# Table of crystals of space group C2 with mean nearest-neighbour distance, density and formation energy

For 9 crystals of space group C2 I ran MACE-MPA-0 calculations in MACE 0.3.16. The table gives the resulting mean nearest-neighbour distance, density and formation energy. The mean atomic mass is not a calculated result. It follows from the formula.

| crystal | mean nearest-neighbour distance (Å) | density (g/cm³) | formation energy (eV/atom) | mean atomic mass (u) |
|---|---|---|---|---|
| MgHfSi2O7 | 1.717 | 4.74 | -3.173 | 34 |
| SnO2 | 1.969 | 3.01 | -1.452 | 50 |
| CaZrTa2O8 | 1.972 | 7.09 | -3.218 | 52 |
| Mg8S3O5 | 2.083 | 2.37 | -2.082 | 23 |
| Li4ZrHfO6 | 2.090 | 5.28 | -2.892 | 33 |
| Ba2Zn3PbO6 | 2.121 | 6.24 | -1.851 | 64 |
| Al2In2S5O | 2.279 | 4.13 | -0.922 | 46 |
| ZrTa2Si4Ge2 | 2.634 | 8.44 | -0.406 | 79 |
| AgAuPb3 | 2.967 | 11.46 | 0.013 | 185 |

Of all entries, AgAuPb3 has the largest mean nearest-neighbour distance (2.967 Å) and MgHfSi2O7 the smallest (1.717 Å). Crystals with a larger mean nearest-neighbour distance mostly have a higher formation energy too.

Compare Li4ZrHfO6 and SnO2. The mean nearest-neighbour distance of Li4ZrHfO6 is larger (2.090 Å against 1.969 Å), but its formation energy, -2.892 eV/atom, is lower than that of SnO2, -1.452 eV/atom. Compare SnO2 and CaZrTa2O8: mean nearest-neighbour distance 1.969 Å and 1.972 Å, nearly equal. Formation energy -1.452 eV/atom and -3.218 eV/atom, clearly apart.